We calculated the mean nearest-neighbour distance and energy above the bulk for 13 sheets that contain sulfur with PET-OMat-S+D3(BJ) in UPET. The results are given in the table.

| crystal | form | mean nearest-neighbour distance (Å) | energy above the bulk (J/m²) |
|---|---|---|---|
| Bi2S2O | single layer | 2.4997 | 0.7 |
| Sn4Se5S3 | single layer | 2.6444 | 0.3 |
| Bi2S3 | 3 layers | 2.7774 | 0.3 |
| AlInS3 | 2 layers | 2.4028 | 0.3 |
| LaBiS2O | single layer | 2.5102 | 0.7 |
| Hg3AsSe3SI | single layer | 2.5242 | 0.4 |
| MnS2 | single layer | 2.2317 | 0.5 |
| Sb4Te3Se2S | single layer | 2.8782 | 0.4 |
| Sc2Te2S | single layer | 2.6993 | 0.4 |
| VSn4S10 | 2 layers | 2.5092 | 0.4 |
| In4Te3S3 | single layer | 2.6136 | 0.4 |
| ZnPS3 | 3 layers | 2.1359 | 0.3 |
| In6Te3Se2S | 2 layers | 2.7180 | 0.3 |

Comparing the columns for mean nearest-neighbour distance and energy above the bulk revealed no clear tendency in either direction. The largest mean nearest-neighbour distance in the table belonged to Sb4Te3Se2S, at 2.8782 Å, while ZnPS3 had the smallest mean nearest-neighbour distance, at 2.1359 Å.